# Young's modulus, elastic constant C33 and mean nearest-neighbour distance for a set of crystals of space group R3 that contain oxygen

Using LAMMPS 22 Jul 2025 with rigid-ion Morse, I obtained Young's modulus, elastic constant C33 and mean nearest-neighbour distance for 9 crystals of space group R3 that contain oxygen. These are listed in the table.

| crystal | Young's modulus (GPa) | C33 (GPa) | mean nearest-neighbour distance (Å) |
|---|---|---|---|
| LiAlSn2O6 | 190.91 | 286.98 | 1.9667 |
| MgTi2CoO6 | 195.72 | 261.69 | 1.9292 |
| MgZn5O6 | 103.39 | 166.43 | 1.9629 |
| BaFe2SnO6 | 176.81 | 227.93 | 2.0386 |
| Mg2ZrTiO6 | 184.68 | 225.81 | 1.9881 |
| Mg2Zn2Ge3SnO12 | 206.83 | 284.49 | 1.9057 |
| CaZnSn2O6 | 159.66 | 165.43 | 2.0509 |
| ScAl3O6 | 291.76 | 413.81 | 1.8483 |
| AlCuSn2O6 | 178.79 | 293.31 | 1.9552 |

The largest value of Young's modulus in this set, 291.76 GPa, is that of ScAl3O6. The smallest, 103.39 GPa, is that of MgZn5O6. In most cases a larger mean nearest-neighbour distance goes along with a lower Young's modulus. LiAlSn2O6 and AlCuSn2O6 are an exception. LiAlSn2O6 has the larger mean nearest-neighbour distance (1.9667 Å against 1.9552 Å). Yet its Young's modulus is higher, at 190.91 GPa against 178.79 GPa.